Using the unnamed code with r2SCAN, surface energy, mean nearest-neighbour distance, minimum direct gap and electron affinity were calculated for 13 films that contain indium. The table gives the results.

```
crystal           crystal structure    film  surface energy (J/m²)  mean nearest-neighbour distance (Å)  minimum direct gap (eV)  electron affinity (eV)
AlInO3(10-10)              P6_3/mmc  11.3 Å                  1.173                                 1.91                    2.015                     3.8
In2WO6(001)                P4_2/mnm  14.5 Å                  1.395                                 1.96                    1.884                     3.1
YSc2InN4(100)                 I-4m2  11.6 Å                  1.089                                 2.23                    1.328                     2.5
In2BAs3(100)                   Imm2   7.8 Å                  0.425                                 2.26                    0.801                     4.2
AlGaInP3(110)                C222_1  15.9 Å                  1.447                                 2.38                    1.220                     4.3
GaInP2(11-20)                  P3m1   8.0 Å                  0.636                                 2.38                    2.132                     3.7
Mg2InCuS4(100)                I-42m  11.2 Å                  1.242                                 2.38                    1.641                     3.6
AlInP2(11-20)                   R3m   9.9 Å                  0.798                                 2.41                    1.637                     4.3
GaIn4P5(11-20)                  R3m   4.1 Å                  0.575                                 2.43                    2.331                     3.5
GaIn3P4(010)                     Cm   8.2 Å                  0.713                                 2.44                    1.764                     3.9
In3BiS6(010)                 P2_1/m   3.9 Å                  0.297                                 2.45                    2.274                     4.1
In4CdSb4S(11-20)                R3m   4.5 Å                  0.333                                 2.69                    1.695                     3.6
GaInSb2(11-20)                  R3m   8.9 Å                  0.450                                 2.69                    1.144                     3.9
```

In general, the mean nearest-neighbour distance falls as the surface energy rises, with a few departures. AlInP2(11-20) and In2BAs3(100) go against this: AlInP2(11-20) has the higher surface energy (0.798 J/m² against 0.425 J/m²), yet its mean nearest-neighbour distance is larger, 2.41 Å against 2.26 Å. A further exception: AlGaInP3(110) has the higher surface energy (1.447 J/m² against 1.173 J/m² for AlInO3(10-10)), but its mean nearest-neighbour distance (2.38 Å) is larger than the 1.91 Å of AlInO3(10-10). The surface energy ranges from 0.297 J/m² for In3BiS6(010) to 1.447 J/m² for AlGaInP3(110).